The table lists the band gaps of 7 crystals that contain arsenic, calculated with PBEsol+D3(BJ)+SOC in GPAW. Relaxation of the structures was done earlier with PBE, not with the method used here. Unlike the other columns, the mean atomic mass is taken from the formula.

```
crystal            mean atomic mass (u)  band gap (eV)
Al3GaAs2P2 (Fmm2)                  45.3            1.1
Al2BAs3 (P3m1)                     48.3            0.2
AlGa3As2P2 (Fmm2)                  56.0            1.0
Ga2AsP (P-4m2)                     61.3            0.7
Ga2BAs3 (P3m1)                     62.5            0.0
In2BAs3 (P3m1)                     77.5            0.0
Ga4Sb3As (Cm)                      89.9            0.0
```

Ga2AsP (61.3 u) and Ga2BAs3 (62.5 u) hardly differ in mean atomic mass, but their band gap is 0.7 eV and 0.0 eV. In most cases, a crystal with a higher mean atomic mass has a smaller band gap. Not all crystals follow this. AlGa3As2P2 has a higher mean atomic mass than Al2BAs3 (56.0 u against 48.3 u) but a larger band gap (1.0 eV against 0.2 eV). Crystals that contain phosphorus (3 in the table) average 0.9 eV in band gap, the rest 0.1 eV.